Electron affinity, ionisation energy and minimum direct gap for a set of films that contain scandium

The following 8 films that contain scandium were calculated with PBE0 in the unnamed code, and the table gives their electron affinity, ionisation energy and minimum direct gap. Structures were taken from a prior relaxation with PBE.

| crystal | crystal structure | film | electron affinity (eV) | ionisation energy (eV) | minimum direct gap (eV) |
|---|---|---|---|---|---|
| YScInN3(100) | Imm2 | 10.0 Å | 3.1 | 4.6 | 1.5 |
| ScN(001) | rock salt | 11.3 Å | 2.7 | 4.4 | 1.7 |
| Y2ScInN4(100) | I4/mmm | 11.9 Å | 2.4 | 4.3 | 1.9 |
| YSc2N3(010) | C2/m | 14.8 Å | 1.8 | 3.6 | 2.0 |
| ScAl3Ga2N6(010) | C2/m | 13.4 Å | 3.7 | 5.9 | 2.2 |
| Sc2SeC(11-20) | R3m | 11.4 Å | 1.6 | 4.2 | 2.6 |
| ScAl2InO6(010) | P2_1/c | 7.7 Å | 3.5 | 7.3 | 3.8 |
| ScPO4(100) | I-4 | 11.4 Å | 2.9 | 8.1 | 5.2 |

Crystals with a larger electron affinity tend to have a higher ionisation energy as well, though not in every case. ScAl3Ga2N6(010) and ScPO4(100) do not follow this tendency. ScAl3Ga2N6(010) has the larger electron affinity (3.7 eV against 2.9 eV), but its ionisation energy (5.9 eV) is lower than that of ScPO4(100) (8.1 eV). The 5 crystals that contain nitrogen have a mean ionisation energy of 4.6 eV. For the others the mean is 6.5 eV.